### Films with (0001) faces, computed work function and density of states near the Fermi level

The table lists the work function and density of states near the Fermi level of 12 films with (0001) faces, calculated with PBE in GPAW. The crystal structures were relaxed beforehand with PBEsol.

| crystal | crystal structure | film | work function (eV) | DOS within 0.2 eV of the Fermi level (states/eV per atom) |
|---|---|---|---|---|
| Ru(0001) | hcp | 8.5 Å | 4.999 | 1.2 |
| Cu(0001) | hcp | 12.5 Å | 4.837 | 0.3 |
| Mn3Sn(0001) | P6_3/mmc | 6.4 Å | 4.407 | 1.2 |
| TaGe2(0001) | P6_222 | 11.2 Å | 4.352 | 0.7 |
| NbSi2(0001) | P6_422 | 11.0 Å | 4.042 | 0.8 |
| YHf(0001) | – | 11 Å, Hf at the surface | 3.921 | 2.1 |
| Mg(0001) | hcp | 15.5 Å | 3.749 | 0.4 |
| Co(0001) | hcp | 5.9 Å | 3.749 | 1.2 |
| Ti(0001) | P6/mmm | 15.8 Å | 3.680 | 1.2 |
| Pb(0001) | hcp | 14.6 Å | 3.630 | 0.7 |
| Lu(0001) | hcp | 16.1 Å | 3.527 | 2.0 |
| NbW2Mo4(0001) | – | 13 Å, Nb at the surface | 3.484 | 0.9 |

Across these crystals, the work function does not follow the density of states near the Fermi level in any clear way. For YHf(0001) the density of states near the Fermi level is 2.1 states/eV per atom, the highest density of states near the Fermi level listed. For Cu(0001) it is 0.3 states/eV per atom, the lowest density of states near the Fermi level listed.